Table of densities of states near the Fermi level for crystals that contain copper

We use VASP to calculate, with r2SCAN+rVV10, the densities of states near the Fermi level of 11 crystals that contain copper. The table collects the results. The calculations start from crystal structures that PBEsol has already relaxed. The mean atomic mass does not come from the calculations. It follows from the formula.

| crystal | DOS within 0.2 eV of the Fermi level (states/eV per atom) | mean atomic mass (u) |
|---|---|---|
| CuAu (CsCl type) | 0.272 | 130.26 |
| Cu3AgPt2 (Pm) | 0.341 | 114.78 |
| AlTlCu (Fmmm) | 0.359 | 98.30 |
| In2Cu (I4/mcm) | 0.347 | 97.73 |
| Cu5AgPtRu (Pmm2) | 0.505 | 90.22 |
| Cu3Sn (Pmmn) | 0.255 | 77.34 |
| YCu (Pnma) | 0.618 | 76.23 |
| AlCuSn (Fmmm) | 0.344 | 69.75 |
| TiCoCuAg (P4mm) | 0.884 | 69.55 |
| AlInCu (Fmmm) | 0.336 | 68.45 |
| Al2Cu (I4/mcm) | 0.317 | 39.17 |

Knowing the density of states near the Fermi level of a crystal in this table tells us little about its mean atomic mass. The density of states near the Fermi level hardly separates Cu3AgPt2 (0.341 states/eV per atom) from AlCuSn (0.344 states/eV per atom), but the mean atomic mass does, with 114.78 u against 69.75 u.